**Crystals that contain tungsten: calculated bulk modulus, mean nearest-neighbour distance and Young's modulus**

The values in the table were obtained from EAM calculations in LAMMPS and cover the bulk modulus, mean nearest-neighbour distance and Young's modulus of 14 crystals that contain tungsten.

| crystal | bulk modulus (GPa) | mean nearest-neighbour distance (Å) | Young's modulus (GPa) |
|---|---|---|---|
| Re2W5 (C2/m) | 427.3 | 2.66 | 516.99 |
| Ta2WMo2 (C2/m) | 245.3 | 2.75 | 272.66 |
| W3Mo5 (Cmm2) | 284.3 | 2.73 | 353.03 |
| TiTa2W (C2/c) | 185.6 | 2.81 | 197.30 |
| TaW3 (P4_2/mmc) | 240.5 | 2.64 | 287.89 |
| CoW7 (C2/m) | 263.6 | 2.68 | 348.78 |
| Ta3WMo2 (P4/mmm) | 225.2 | 2.79 | 242.86 |
| W3Mo5 (C2/m) | 291.1 | 2.73 | 354.02 |
| TaW2Mo (C2/m) | 265.0 | 2.76 | 318.69 |
| TaW6 (R-3) | 291.6 | 2.73 | 367.87 |
| CoW7 (Cmmm) | 263.6 | 2.71 | 347.61 |
| ReW3 (P2/m) | 442.9 | 2.68 | 536.95 |
| Ti3Cu4W (I4mm) | 129.7 | 2.60 | 126.48 |
| Ni8W (I4/mmm) | 195.7 | 2.46 | 192.69 |

The mean nearest-neighbour distance did not follow the bulk modulus in any clear way across these crystals.